Below are 9 oxygen vacancies with their outward shift of the neighbours, density of states near the Fermi level and maximum shift of a host atom, as calculated in VASP 6.6.1 with PBEsol.

| crystal | crystal structure | defect | mean outward shift of neighbours (Å) | DOS within 0.4 eV of the Fermi level (states/eV per atom) | max. shift of a host atom (Å) |
|---|---|---|---|---|---|
| LiInO | P4/mmm | O vacancy, −1.5% biaxial strain in the (001) plane, cell of 23 atoms | 0.155 | 0.173 | 0.19 |
| ReWO6 | Cmmm | O vacancy (site 6 of 6), cell of 23 atoms | 0.122 | 0.273 | 0.29 |
| Sr2TiTaO6 | P4/mmm | O vacancy (next to 2 Ti), cell of 29 atoms | 0.033 | 0.287 | 0.08 |
| TiIrO4 | Cmmm | O vacancy (next to 1 Ir and 2 Ti), cell of 23 atoms | -0.041 | 0.436 | 0.52 |
| Sr2NbRuO6 | I4/m | O vacancy (6-fold site), cell of 29 atoms | -0.084 | 0.318 | 0.20 |
| IrO2 | P4_2/mnm | O vacancy, cell of 23 atoms | -0.130 | 0.478 | 0.20 |
| HfTi2WO8 | Cmm2 | O vacancy (site 3 of 4), cell of 23 atoms | -0.223 | 0.336 | 0.31 |
| Ag5Pb2O6 | P-31m | O vacancy, cell of 25 atoms | -0.231 | 0.187 | 0.54 |
| TiIr2WO8 | Cmm2 | O vacancy (site 2 of 4), cell of 23 atoms | -0.341 | 0.172 | 0.63 |

In terms of outward shift of the neighbours, the O vacancy in TiIr2WO8 sits at the low end with -0.341 Å and the O vacancy in LiInO at the high end with 0.155 Å. On the whole, the maximum shift of a host atom and the outward shift of the neighbours move in opposite directions: a larger maximum shift of a host atom tends to come with a smaller outward shift of the neighbours. The O vacancy in TiIrO4 and the O vacancy in IrO2 go the other way. Although the maximum shift of a host atom of the O vacancy in TiIrO4 (0.52 Å) is larger than that of the O vacancy in IrO2 (0.20 Å), the outward shift of the neighbours of the O vacancy in TiIrO4 (-0.041 Å) is larger than that of the O vacancy in IrO2 (-0.130 Å).